### Selected crystals of space group P1 that contain sulfur: calculated volume per atom and density

Values of volume per atom and density are given for 15 crystals of space group P1 that contain sulfur. They were obtained from r2SCAN calculations run in VASP 6.6.1.

```
crystal,volume per atom (Å³),density (g/cm³)
Sn5Pb3Te4Se2S2,30.354,6.7
Rb4B4Se9S3,26.760,3.7
Rb4B4Se5S7,25.298,3.3
CdHg5S6,24.589,7.4
GaCuHg2Se3S,24.559,6.8
Mg7Zn2CdSe4S6,23.505,3.3
Mg4Ga2Ag2Se3S5,23.362,3.8
Zn4TeSe2S,23.288,5.2
Cu2HgPbSeS3,22.989,6.4
CdCu2SnSe2S2,22.830,5.3
Al4Cu4Te3SeS4,21.898,4.5
ZnAg2HgAs2S6,21.890,5.2
CuAg2HgAs2S6,21.160,5.4
Pt8SeS7,17.535,11.0
SiGeSO3,17.188,2.9
```

The data show no systematic dependence of density on volume per atom. Density equals the mean atomic mass divided by the volume per atom. With the mass in u and the volume in Å³, multiplication by 1.6605 gives the density in g/cm³. No crystal in the table exceeds Sn5Pb3Te4Se2S2 in volume per atom (30.354 Å³), and none falls below SiGeSO3 (17.188 Å³).